Here we compare 18 crystals that contain iodine in terms of their minimum direct gaps. The values were computed with LDA, using FLEUR. All structures were first relaxed with PBE+D3(BJ) and then used as they were. The mean atomic mass column needs no calculation, since it is fixed by the formula of each crystal.

| crystal | mean atomic mass (u) | minimum direct gap (eV) |
|---|---|---|
| AuI (P4_2/ncm) | 162 | 1.50 |
| PbI2 (CdI2 type) | 154 | 2.00 |
| BiI3 (C2/m) | 147 | 2.19 |
| BiI3 (R-3) | 147 | 2.26 |
| BaI2 (CdI2 type) | 130 | 3.56 |
| BaI2 (Pnma) | 130 | 3.12 |
| BaI2 (P-62m) | 130 | 2.77 |
| SbI3 (R-3) | 126 | 1.94 |
| AgI (P4/nmm) | 117 | 1.00 |
| LaYGeI2 (R3m) | 111 | 0.35 |
| Bi2IBrO2 (P4mm) | 109 | 1.86 |
| CuI (P4/nmm) | 95 | 1.34 |
| MgI2 (R-3m) | 93 | 3.49 |
| MgI2 (CdI2 type) | 93 | 3.48 |
| LuScI2O2 (P4mm) | 84 | 2.71 |
| SrIF (P4/nmm) | 78 | 4.06 |
| YIO (P4/nmm) | 77 | 3.46 |
| LiICl2 (R-3m) | 51 | 1.82 |

The minimum direct gap spans a range from 0.35 eV for LaYGeI2 to 4.06 eV for SrIF. The mean atomic mass does not follow the minimum direct gap in any recognisable way across this set. Averaged over the 3 crystals that contain barium, the minimum direct gap is 3.15 eV, compared with 2.23 eV for the remaining ones.